For 10 point defects in crystals that contain zirconium, the change in volume per atom and gap between filled and empty levels were calculated with r2SCAN using the unnamed code. The results are collected in the following table.

```json
[
  {"crystal": "ZrSiO4", "crystal structure": "I4_1/a", "defect": "Ge-doped, cell of 48 atoms", "change in volume (%)": 0.822, "gap between filled and empty levels (eV)": 4.719},
  {"crystal": "ZrO2", "crystal structure": "P4_2/nmc", "defect": "Sn-doped, cell of 48 atoms", "change in volume (%)": 0.436, "gap between filled and empty levels (eV)": 4.654},
  {"crystal": "Ba2ZrHfO6", "crystal structure": "P4/mmm", "defect": "Cd-doped, cell of 40 atoms", "change in volume (%)": -0.299, "gap between filled and empty levels (eV)": 2.968},
  {"crystal": "SrZrO3", "crystal structure": "Pnma", "defect": "4.17% P", "change in volume (%)": 3.294, "gap between filled and empty levels (eV)": 0.927},
  {"crystal": "Zr2HfTiO8", "crystal structure": "I-42m", "defect": "H-doped, cell of 24 atoms", "change in volume (%)": -0.316, "gap between filled and empty levels (eV)": 0.538},
  {"crystal": "ZrTiPb2O6", "crystal structure": "P4mm", "defect": "Sb-doped, cell of 40 atoms", "change in volume (%)": 0.329, "gap between filled and empty levels (eV)": 0.000},
  {"crystal": "Zr2SN2", "crystal structure": "P6_3/mmc", "defect": "25% As", "change in volume (%)": 1.647, "gap between filled and empty levels (eV)": 0.000},
  {"crystal": "ZrHfSi2O8", "crystal structure": "I-4m2", "defect": "Ga-doped, cell of 48 atoms", "change in volume (%)": 1.507, "gap between filled and empty levels (eV)": 0.000},
  {"crystal": "LiZrAlPd", "crystal structure": "F-43m", "defect": "Be-doped, cell of 32 atoms", "change in volume (%)": -0.326, "gap between filled and empty levels (eV)": 0.000},
  {"crystal": "ZrTi2Pb3O9", "crystal structure": "Cmm2", "defect": "Ta-doped, cell of 30 atoms", "change in volume (%)": 0.327, "gap between filled and empty levels (eV)": 0.000}
]
```

Sorting the crystals by gap between filled and empty levels does not bring out any consistent trend in the change in volume per atom. The mean gap between filled and empty levels is 0.179 eV for the 3 crystals that contain titanium and 1.895 eV for all other crystals in the table.